### Calculated values of density of states near the Fermi level and net spin moment per atom across films with (110) faces

We report the density of states near the Fermi level and net spin moment per atom of 12 films with (110) faces. Every value results from a calculation with LDA in GPAW 26.7.0. A preceding relaxation with PBE provides the crystal structures used here.

| crystal | crystal structure | film | DOS within 0.2 eV of the Fermi level (states/eV per atom) | net moment per atom (μB) |
|---|---|---|---|---|
| YZr2Cu3(110) | – | 7 Å, Zr at the surface | 1.48 | 0.000 |
| CoGe(110) | CsCl type | 10.4 Å | 0.81 | 0.209 |
| Ta5Fe4Ni6(110) | – | 11 Å, Fe at the surface | 0.94 | 0.425 |
| AlFe(110) | CsCl type | 10.2 Å | 1.07 | 0.598 |
| FeCu3(110) | P4/mmm | 3.6 Å | 0.55 | 0.739 |
| TiFeCo2(110) | – | 8 Å, Ti at the surface | 0.86 | 1.077 |
| AlFeCo2(110) | – | 8 Å, Al at the surface | 0.74 | 1.229 |
| Fe3CoB2(110) | Fmm2 | 3.6 Å | 0.97 | 1.236 |
| FeRu(110) | – | 8 Å, Ru at the surface | 1.39 | 1.292 |
| FeCo2Pt(110) | – | 8 Å, Pt at the surface | 1.18 | 1.633 |
| Co(110) | fcc | 5.0 Å | 1.31 | 1.754 |
| FeCo(110) | CsCl type | 4.0 Å | 0.69 | 2.270 |

The net spin moment per atom ranges from 0.000 μB for YZr2Cu3(110) to 2.270 μB for FeCo(110). The entries do not reveal a consistent dependence of the net spin moment per atom on the density of states near the Fermi level.